# Calculated effective hole mass, density and volume per atom for crystals of two elements

The table below covers 8 crystals of two elements. Its columns give the effective hole mass, density and volume per atom. None of these values was measured. They come from LDA calculations in Quantum ESPRESSO. The mean atomic mass is listed for comparison. It is worked out from the formula alone.

| crystal | structure | hole mass (mₑ) | mean atomic mass (u) | density (g/cm³) | volume per atom (Å³) |
|---|---|---|---|---|---|
| Ta2O5 | Pbam | 5.03 | 63 | 6.404 | 16.368 |
| GeO2 | rutile | 1.24 | 35 | 6.303 | 9.189 |
| BeO | wurtzite | 1.05 | 13 | 3.139 | 6.615 |
| Ag2Se | Pn-3m | 0.63 | 98 | 5.842 | 27.922 |
| Ag2S | Pn-3m | 0.48 | 83 | 5.652 | 24.268 |
| SiS2 | CdI2 type | 0.47 | 31 | 2.926 | 17.444 |
| CaS | rock salt | 0.45 | 36 | 2.783 | 21.518 |
| BeTe | wurtzite | 0.35 | 68 | 5.280 | 21.482 |

- Of all crystals here, Ta2O5 has the largest effective hole mass: 5.03 mₑ. BeTe has the smallest effective hole mass: 0.35 mₑ.
- Crystals with a higher density tend to have a larger effective hole mass as well.
- Take Ag2S and BeO. The density of Ag2S is higher, 5.652 g/cm³ against 3.139 g/cm³. But its effective hole mass is smaller, 0.48 mₑ against 1.05 mₑ.
- Ta2O5 (6.404 g/cm³) and GeO2 (6.303 g/cm³) are nearly level in the density. In the effective hole mass they are clearly apart, at 5.03 mₑ and 1.24 mₑ.